## Computed formation energy and density of states near the Fermi level of selected crystals that contain nickel

The table lists the formation energy and density of states near the Fermi level of 11 crystals that contain nickel, calculated with revTPSS in VASP.

| crystal | structure | formation energy (eV/atom) | DOS within 0.2 eV of the Fermi level (states/eV per atom) |
|---|---|---|---|
| InNi2 | P6_3/mmc | −0.04 | 0.68 |
| Ni6Cu2C | Fm-3m | 0.03 | 1.01 |
| NiCu3 | I4/mmm | 0.02 | 0.45 |
| Ni2SeS | P3m1 | −0.10 | 0.83 |
| MnFeNiPt | P4mm | −0.14 | 0.65 |
| AlNiCu2 | P2/m | −0.24 | 0.44 |
| AlGaNi2 | P4/mmm | −0.57 | 0.42 |
| Al4NiPtRu2 | R-3m | −0.78 | 0.36 |
| Al4CoNiRu2 | R-3m | −0.68 | 0.20 |
| MgNi3C | Pm-3m | −0.12 | 0.86 |
| Zn2Ni6C | Fm-3m | −0.20 | 0.20 |

With 0.03 eV/atom, Ni6Cu2C has the highest formation energy in the table, while Al4NiPtRu2 has the lowest, −0.78 eV/atom. A higher density of states near the Fermi level usually goes together with a higher formation energy in this table. One exception is MgNi3C. Its density of states near the Fermi level is higher than that of NiCu3 (0.86 states/eV per atom against 0.45 states/eV per atom), but its formation energy, −0.12 eV/atom, is lower than that of NiCu3, 0.02 eV/atom. The mean formation energy is −0.57 eV/atom for the 4 crystals that contain aluminium and −0.08 eV/atom for all other crystals in the table.